**Results for films that contain selenium: ionisation energy, electron affinity and band gap**

This table collects calculated values of ionisation energy, electron affinity and band gap for 7 films that contain selenium. The calculations used HSE06@PBE as implemented in GPAW. The structures used here come from an earlier relaxation with r2SCAN.

| crystal | crystal structure | film | ionisation energy (eV) | electron affinity (eV) | band gap (eV) |
|---|---|---|---|---|---|
| MgSe(110) | zinc blende | 8.4 Å | 6.9 | 3.1 | 3.72 |
| Cd2SeS(11-20) | P3m1 | 4.2 Å | 6.7 | 3.5 | 3.11 |
| Cd3SeS2(110) | Cmc2_1 | 6.3 Å | 6.6 | 3.8 | 2.80 |
| ZnCdSeS(010) | Pmc2_1 | 7.0 Å | 6.4 | 3.8 | 2.66 |
| Cd3Se2S(100) | Imm2 | 6.5 Å | 6.3 | 3.9 | 2.37 |
| ZrSeS(110) | Imma | 5.3 Å | 6.3 | 4.1 | 2.18 |
| Na4SeS(101) | P4/mmm | 11.5 Å | 4.7 | 1.6 | 3.11 |

- Among these crystals, MgSe(110) reaches the largest band gap. The crystal with the smallest band gap is ZrSeS(110).
- The electron affinity and the band gap broadly run in opposite directions.
- Compare MgSe(110) with Na4SeS(101). The electron affinity is 3.1 eV for MgSe(110) and 1.6 eV for Na4SeS(101). The band gap, however, is 3.72 eV for MgSe(110) and 3.11 eV for Na4SeS(101), so it is larger for MgSe(110).